# Crystals of space group Pm-3m: calculated electronic permittivity, Young's modulus and effective electron mass

For 6 crystals of space group Pm-3m we calculated the electronic permittivity, Young's modulus and effective electron mass with PBEsol, using Quantum ESPRESSO. The results are collected in the table below.

| crystal | electronic relative permittivity | Young's modulus (GPa) | electron mass (mₑ) |
|---|---|---|---|
| Cs3RbH4 | 3.21 | 18.7 | 0.473 |
| Cs3LiBr4 | 2.73 | 16.1 | 0.461 |
| Sr3CaSe4 | 5.52 | 74.8 | 0.373 |
| Li4IBr3 | 3.75 | 42.8 | 0.332 |
| K3NaI4 | 3.08 | 17.2 | 0.327 |
| KLi3I4 | 3.78 | 25.9 | 0.305 |

Sorting by Young's modulus and by electronic permittivity gives broadly similar orders, since crystals with a higher Young's modulus tend to have a higher electronic permittivity. A counterexample: Li4IBr3 (Young's modulus 42.8 GPa, electronic permittivity 3.75) and KLi3I4 (Young's modulus 25.9 GPa, electronic permittivity 3.78). The Young's modulus of Li4IBr3 is higher, yet its electronic permittivity is lower.